This table holds calculated mean nearest-neighbour distance and density of states near the Fermi level of 8 crystals of three elements. Method: PBEsol, program: VASP 6.6.1.

| crystal | mean nearest-neighbour distance (Å) | DOS within 0.2 eV of the Fermi level (states/eV per atom) |
|---|---|---|
| LiAg2P (Heusler) | 2.69 | 0.12 |
| Ga2Au2C3 (R3m) | 2.02 | 0.41 |
| Ru2W3Mo (Amm2) | 2.69 | 0.82 |
| Mg4CuAs3 (P-6m2) | 2.64 | 0.17 |
| ThPt2Si2 (I4/mmm) | 2.58 | 0.50 |
| Sr3Cu2O5 (Immm) | 2.12 | 0.23 |
| Zr2AlN3 (I4/mmm) | 2.12 | 0.20 |
| ScZnSb (half-Heusler) | 2.77 | 0.74 |

No clear trend links the density of states near the Fermi level to the mean nearest-neighbour distance in these crystals. ScZnSb has the largest mean nearest-neighbour distance in the table, 2.77 Å, and Ga2Au2C3 the smallest, 2.02 Å.